On the band gap and lattice parameter c of crystals with the wurtzite structure

The table below collects the band gap and lattice parameter c of 10 crystals with the wurtzite structure, all of them calculated with PBE+D3(BJ) in CP2K.

| crystal | band gap (eV) | c (Å) |
|---|---|---|
| LiCl | 5.996 | 6.15 |
| SiC | 2.310 | 5.03 |
| ZnS | 2.177 | 6.25 |
| BP | 1.068 | 5.25 |
| AlSb | 1.032 | 7.15 |
| InP | 0.599 | 6.85 |
| GaAs | 0.312 | 6.62 |
| HgSe | 0.000 | 7.18 |
| GeSn | 0.000 | 7.17 |
| InSb | 0.000 | 7.63 |

Comparing the band gap with the lattice parameter c, one finds that a larger band gap goes with a smaller lattice parameter c in most of the table. Compare AlSb and GaAs. Although the band gap of AlSb is larger (1.032 eV against 0.312 eV), its lattice parameter c (7.15 Å) is larger than the 6.62 Å of GaAs.